Table of volume per atom and density of states near the Fermi level for a set of crystals that contain cadmium

For this screening we calculated the volume per atom and density of states near the Fermi level of 15 crystals that contain cadmium using AM05 as implemented in SIESTA, and the results are collected in the table.

```
crystal,structure,volume per atom (Å³),DOS within 0.2 eV of the Fermi level (states/eV per atom)
La6InCdC2,P4/mmm,27.9,1.015
ZnCdCu2O4,Pm,12.6,0.783
NaCd,CsCl type,25.0,0.423
NaCd3,Cu3Au type,21.9,0.354
Cd2Au,I4/mcm,20.3,0.345
LiCdAu6,P4/mmm,16.9,0.297
CdCu2PbTe4,I-42m,31.3,0.275
Cd2SbCl,R-3m,26.2,0.263
CdAg,CsCl type,18.1,0.246
Cd3AsP,Cmme,24.6,0.217
Cd2AsCl,R-3m,23.3,0.190
Cd2PCl,R-3m,21.9,0.174
Cd2NF,R-3m,14.4,0.153
Na6CdSn2,C2/m,28.9,0.151
Mg2Cd2TeS3,Pmmm,21.1,0.082
```

Sorting by density of states near the Fermi level leaves the volume per atom without a clear pattern. A clean group trend shows up in Cd2PCl 0.174 states/eV per atom, Cd2AsCl 0.190 states/eV per atom, Cd2SbCl 0.263 states/eV per atom. As one element moves down its group, the density of states near the Fermi level goes up each time.

Close in density of states near the Fermi level (0.153 states/eV per atom and 0.151 states/eV per atom), Cd2NF and Na6CdSn2 still end up well apart in volume per atom (14.4 Å³ and 28.9 Å³). Among these crystals, La6InCdC2 has the highest density of states near the Fermi level, at 1.015 states/eV per atom, while Mg2Cd2TeS3 has the lowest density of states near the Fermi level, at 0.082 states/eV per atom.